For 8 crystals that contain caesium I calculated the density, volume per atom and band gap with optB88-vdW in CP2K. The results are in the table that follows. The column with the mean atomic mass comes from the formula alone. These calculations do not show whether all of these crystals can be made. Some of them exist only on paper.

| crystal | structure | mean atomic mass (u) | density (g/cm³) | volume per atom (Å³) | band gap (eV) |
|---|---|---|---|---|---|
| CsSnI3 | cubic perovskite | 126 | 4.22 | 49.77 | 0.614 |
| CsGeI2Br | Pmmm | 108 | 4.47 | 40.06 | 1.691 |
| Cs2SnBr6 | Fm-3m | 96 | 4.45 | 35.82 | 0.832 |
| Cs2SnBr4Cl2 | I4/mmm | 86 | 4.17 | 34.27 | 1.008 |
| Cs2SnCl6 | Fm-3m | 66 | 3.57 | 30.87 | 2.119 |
| Cs2LiBiCl6 | Fm-3m | 69 | 3.84 | 30.03 | 3.541 |
| CsRbH2 | P4/mmm | 55 | 3.10 | 29.50 | 2.134 |
| CsLuCdS3 | Cmcm | 86 | 5.13 | 27.88 | 2.553 |

Of all entries, CsSnI3 shows the largest volume per atom (49.77 Å³), while CsLuCdS3 shows the smallest volume per atom (27.88 Å³). Crystals with a larger band gap tend to have a smaller volume per atom, though not in every case. An example against the trend: CsGeI2Br has a larger band gap than Cs2SnBr6, 1.691 eV compared with 0.832 eV, and still a larger volume per atom, 40.06 Å³ compared with 35.82 Å³.